### Table of densities of states near the Fermi level for crystals of three elements

This page collects 10 crystals of three elements together with their densities of states near the Fermi level, which we calculated with r2SCAN+D3(BJ) using GPAW. Structure relaxation was done separately with PBEsol before the calculations shown here. Note on the columns: the mean atomic mass follows from the formula alone and does not depend on the calculations.

```
crystal      structure  DOS within 0.2 eV of the Fermi level (states/eV per atom)  mean atomic mass (u)
In2SbAs            R3m                                                      0.016                106.58
Si2Ge3C           Imm2                                                      0.059                 47.68
InBP2             P3m1                                                      0.079                 46.89
Zn3TeSe2         P-3m1                                                      0.192                 80.28
BaSrSi4           P2/m                                                      0.233                 56.22
GaIn3Bi4         I-42m                                                      0.237                156.26
GaCu6Sn           Pmm2                                                      0.269                 71.21
AlSbP2           P-4m2                                                      0.332                 52.67
Zn2HgSn          F-43m                                                      0.364                112.52
LiMgSn    half-Heusler                                                      0.394                 49.98
```

Knowing the mean atomic mass of a crystal here does not tell you much about its density of states near the Fermi level, since the two are not related in any obvious way. Taken as a group, the 3 crystals that contain tin have a mean density of states near the Fermi level of 0.342 states/eV per atom, the others one of 0.164 states/eV per atom. Of all the crystals in the table, LiMgSn has the highest density of states near the Fermi level at 0.394 states/eV per atom, while In2SbAs has the lowest at 0.016 states/eV per atom.